Each row holds one of 10 single layers, together with its band gap, ionisation energy and electron affinity. The values come from PBEsol calculations run in GPAW.

```
crystal        band gap (eV)  ionisation energy (eV)  electron affinity (eV)
AlB2N3                 3.902                    5.51                    1.61
AlP                    2.271                    5.41                    3.14
ZnI2                   2.775                    5.98                    3.20
MgAl2S4                1.998                    5.34                    3.35
CuTe2Br                0.942                    5.11                    4.17
KBiCl4                 2.668                    7.39                    4.72
In2Sb6Te5Se6S          0.477                    5.36                    4.88
Bi4Sb2Se9              0.609                    5.63                    5.02
Zr2HfSeS5              0.898                    6.18                    5.28
ZrHfSnSeS5             0.739                    6.23                    5.49
```

A larger band gap usually comes with a smaller electron affinity in this table, with some exceptions. For KBiCl4 and MgAl2S4 the tendency is reversed: band gap 2.668 eV against 1.998 eV, electron affinity 4.72 eV against 3.35 eV, so KBiCl4 has the larger band gap but the larger electron affinity. The 3 crystals that contain aluminium have a mean electron affinity of 2.70 eV. For the others, the mean is 4.68 eV.